This entry collects the formation energy and lattice parameter a of 9 crystals of space group Fd-3m. The values are results of rev-vdW-DF2 calculations performed with VASP.

| crystal | formation energy (eV/atom) | a (Å) |
|---|---|---|
| MoO2 | -1.7455 | 8.172 |
| P2O3 | -1.6397 | 10.992 |
| Sb2O3 | -1.4664 | 11.100 |
| Bi2O3 | -1.3066 | 11.250 |
| MnS2 | -0.6854 | 9.426 |
| CrS2 | -0.6616 | 9.390 |
| SnS2 | -0.5318 | 10.408 |
| CrSe2 | -0.4121 | 9.909 |
| SnSe2 | -0.3486 | 10.900 |

The values of the lattice parameter a and those of the formation energy vary independently of one another, as far as this table shows. With respect to lattice parameter a, P2O3 and SnSe2 are almost alike, at 10.992 Å and 10.900 Å. With respect to formation energy, they are not: -1.6397 eV/atom against -0.3486 eV/atom.